# Work function, surface energy and mean nearest-neighbour distance for films that contain antimony

Below are 10 films that contain antimony with their work function, surface energy and mean nearest-neighbour distance. All values are calculated: PBEsol, run in VASP.

```
crystal         crystal structure    film  work function (eV)  surface energy (J/m²)  mean nearest-neighbour distance (Å)
TaNbSb2(100)                 Imm2   7.4 Å               4.408                    1.9                               2.7519
PdSb2(001)                   C2/c   9.0 Å               4.507                    0.8                               2.6148
Al4BSb5(100)                 Imm2   6.3 Å               4.915                    0.7                               2.5045
GaAlSb2(11-20)                R3m   6.5 Å               4.821                    0.6                               2.6550
MgIn2Sb(010)                   Cm  10.3 Å               4.172                    0.5                               3.0281
NiSb(10-10)             NiAs type   6.8 Å               4.686                    1.1                               2.5054
GaSbP6(11-20)                 R3m  14.5 Å               4.869                    0.4                               2.2978
Ga2In3Sb5(100)                 C2   5.0 Å               4.079                    0.6                               2.7597
NiCuSb2(10-10)              P-3m1  14.0 Å               4.522                    0.9                               2.5274
MgSnSb2(11-20)                R3m   6.9 Å               4.817                    0.5                               2.7780
```

Crystals with a larger work function mostly have a smaller mean nearest-neighbour distance. One exception: MgSnSb2(11-20) has a larger work function than PdSb2(001), 4.817 eV against 4.507 eV, but its mean nearest-neighbour distance is larger, 2.7780 Å against 2.6148 Å. The work function ranges from 4.079 eV for Ga2In3Sb5(100) to 4.915 eV for Al4BSb5(100).